Crystals with the Heusler structure: lattice parameter a and Fermi velocity

Values of lattice parameter a and Fermi velocity for 15 crystals with the Heusler structure follow. They were calculated with rSCAN in VASP.

| crystal | a (Å) | mean Fermi velocity (×10⁵ m/s) |
|---|---|---|
| MnInCo2 | 5.9916 | 2.924 |
| MnCo2Pb | 6.0566 | 4.290 |
| MnNi2Sb | 6.0200 | 4.866 |
| Al2NiRh | 5.8634 | 5.061 |
| Ni2PdSn | 6.0324 | 6.026 |
| Ni2CuSn | 5.9144 | 6.609 |
| MnPd2Sb | 6.4353 | 6.668 |
| Ni2AuSn | 6.1310 | 7.099 |
| MgScZn2 | 6.5308 | 7.589 |
| MgScAu2 | 6.6511 | 7.709 |
| LiIn2Rh | 6.4711 | 9.489 |
| Al2NiAg | 6.0454 | 11.014 |
| LiGaAg2 | 6.2997 | 12.683 |
| LiInAg2 | 6.5751 | 13.029 |
| MgCdAg2 | 6.6387 | 14.170 |

Where the lattice parameter a is larger, the Fermi velocity is mostly higher as well. Compared with Ni2CuSn, MnCo2Pb has the larger lattice parameter a (6.0566 Å against 5.9144 Å), yet its Fermi velocity of 4.290 ×10⁵ m/s is lower than the 6.609 ×10⁵ m/s of Ni2CuSn. Mean lattice parameter a: 6.6069 Å for the 3 crystals that contain magnesium, 6.1530 Å for the rest. Ni2PdSn and Al2NiAg have nearly the same lattice parameter a (6.0324 Å and 6.0454 Å) but a clearly different Fermi velocity (6.026 ×10⁵ m/s and 11.014 ×10⁵ m/s).